The table below lists the mean nearest-neighbour distance and shear modulus of 11 crystals that contain oxygen. All values were calculated with LDA in SIESTA.

| crystal | structure | mean nearest-neighbour distance (Å) | shear modulus (GPa) |
|---|---|---|---|
| CO2 | I-42d | 1.390 | 130.87 |
| SiO2 | rutile | 1.760 | 214.02 |
| ReW2O9 | Cmmm | 1.868 | 135.68 |
| Mg4SiSnO8 | F-43m | 1.868 | 82.83 |
| LiNbO3 | R3c | 1.915 | 76.57 |
| IrO2 | rutile | 1.938 | 107.81 |
| CuO | rock salt | 2.065 | 60.40 |
| PbTiO3 | cubic perovskite | 2.109 | 107.98 |
| Ba2BiAsO6 | Fm-3m | 2.125 | 72.49 |
| CsAlO2 | Fd-3m | 2.136 | 48.29 |
| BaBiClO2 | Cmcm | 2.498 | 21.95 |

Crystals with a larger mean nearest-neighbour distance tended to have a lower shear modulus. The trend was broken by PbTiO3 and LiNbO3: although the mean nearest-neighbour distance of PbTiO3 (2.109 Å) was larger than that of LiNbO3 (1.915 Å), its shear modulus (107.98 GPa) was higher than that of LiNbO3 (76.57 GPa). At the top end, the shear modulus of SiO2 was 214.02 GPa. At the bottom end was BaBiClO2, with a shear modulus of 21.95 GPa.